For 6 crystals of space group I4_1md that contain tellurium, the minimum direct gap, formation energy and volume per atom listed here come from calculations with r2SCAN, carried out in VASP. The mean atomic mass listed in the table is not a result of the calculations. It follows directly from the chemical formula.

```
crystal	minimum direct gap (eV)	mean atomic mass (u)	formation energy (eV/atom)	volume per atom (Å³)
Al2TeS2	3.3	49.14	-1.045	25.7
SrPdTe	0.6	107.21	-1.266	27.3
BaPdTe	0.5	123.78	-1.353	29.6
In2TeS2	2.0	84.27	-0.648	32.2
Al2Te3	2.3	87.35	-0.541	35.9
In2Te3	1.7	122.49	-0.435	42.3
```

The minimum direct gap spans a range from 0.5 eV for BaPdTe up to 3.3 eV for Al2TeS2. Broadly speaking, a higher mean atomic mass goes hand in hand with a smaller minimum direct gap in this table. Al2Te3 and In2TeS2 go against the tendency: Al2Te3 has the higher mean atomic mass of the two (87.35 u against 84.27 u), while its minimum direct gap is larger (2.3 eV against 2.0 eV). With a mean atomic mass of 123.78 u for BaPdTe and 122.49 u for In2Te3, the two crystals are nearly matched, but their minimum direct gap is not, at 0.5 eV and 1.7 eV.